The table below lists the formation energy, effective electron mass, volume per atom and effective hole mass of 10 crystals that contain arsenic, all calculated with PBEsol in GPAW.

| crystal | structure | formation energy (eV/atom) | electron mass (mₑ) | volume per atom (Å³) | hole mass (mₑ) |
|---|---|---|---|---|---|
| Ag6AsPS6 | R3 | -0.09 | 0.451 | 20.3 | 0.510 |
| Pb2SbAs3O12 | P312 | -1.34 | 0.372 | 13.2 | 0.626 |
| Al4As3P | I-42m | -0.47 | 0.302 | 22.3 | 0.258 |
| B2SbAs | R3m | 0.22 | 0.296 | 15.7 | 0.223 |
| Al4AsP3 | P-43m | -0.54 | 0.292 | 21.1 | 0.310 |
| Mg4As2Te | P-6m2 | -0.42 | 0.116 | 29.4 | 0.536 |
| Al2GaAs3 | I-4m2 | -0.39 | 0.091 | 23.0 | 0.179 |
| Al3InSb2As2 | Fmm2 | -0.21 | 0.086 | 27.1 | 0.139 |
| AlIn2AsP2 | I-4m2 | -0.31 | 0.080 | 24.4 | 0.160 |
| AlGaInAs3 | Pm | -0.30 | 0.033 | 24.6 | 0.078 |

One trend stands out: when the effective electron mass is larger, the volume per atom is in most cases smaller. Exceptions do occur, such as Mg4As2Te compared with AlIn2AsP2. With 0.116 mₑ against 0.080 mₑ, Mg4As2Te has the larger effective electron mass, but its volume per atom (29.4 Å³) is larger than that of AlIn2AsP2 (24.4 Å³).

Looking down the column, Mg4As2Te has the largest volume per atom in the table (29.4 Å³), while Pb2SbAs3O12 has the smallest (13.2 Å³). Splitting the table into two groups helps. Those that contain antimony, 3 crystals in all, average 18.7 Å³ in volume per atom, compared with 23.6 Å³ for the rest.